Below are 13 point defects in crystals that contain selenium. The columns give their density of states near the Fermi level, outward shift of the neighbours and defect formation energy. These values come from PBE+D3(BJ) calculations in VASP 6.6.1.

```
crystal	crystal structure	defect	DOS within 0.4 eV of the Fermi level (states/eV per atom)	mean outward shift of neighbours (Å)	defect formation energy (eV)
ZrTiSe4	P2/m	Zr vacancy, cell of 23 atoms	0.336	-0.075	6.123
Ta2W2Se3S5	Cm	S-on-Se antisite (site 1 of 3), cell of 24 atoms	0.431	-0.061	-0.618
V2Te3Se	P3m1	Se-on-Te antisite (site 2 of 3), cell of 24 atoms	0.561	-0.060	-0.638
VWSe4	P-6m2	W vacancy, cell of 23 atoms	0.577	-0.034	4.766
TiPt2Se6	P-3m1	Pt-on-Ti antisite, cell of 36 atoms	0.275	-0.013	2.653
HfTiTe2Se2	P3m1	Se vacancy (next to 3 Hf), cell of 23 atoms	0.485	-0.009	3.922
NbMoSe4	P-6m2	Nb vacancy, cell of 23 atoms	0.291	0.005	4.262
Ta3MoSe8	Cm	Ta vacancy (site 3 of 3), cell of 23 atoms	0.497	0.011	4.012
Ta2W2SeS7	P3m1	Se-on-S antisite (site 3 of 7), cell of 36 atoms	0.325	0.040	0.608
ZrSeS	P6_3mc	Se-on-Zr antisite, cell of 24 atoms	0.225	0.079	4.669
TaWSe2S2	P3m1	Se-on-W antisite, cell of 24 atoms	0.491	0.101	4.821
VWSe2S2	P3m1	S-on-V antisite, cell of 24 atoms	0.278	0.112	4.298
Ta2W2Te3Se5	P3m1	Te-on-W antisite (next to 6 Se), cell of 36 atoms	0.429	0.216	3.431
```

The highest defect formation energy belongs to the Zr vacancy in ZrTiSe4, with 6.123 eV. The lowest belongs to the Se-on-Te antisite in V2Te3Se, with -0.638 eV. There is no clear trend of the outward shift of the neighbours with the defect formation energy in this table. The defect formation energy hardly differs between the W vacancy in VWSe4 and the Se-on-W antisite in TaWSe2S2. It is 4.766 eV and 4.821 eV. The outward shift of the neighbours is clearly different, at -0.034 Å and 0.101 Å.

Defects are taken as neutral. The reference for exchanged atoms is the pure elements.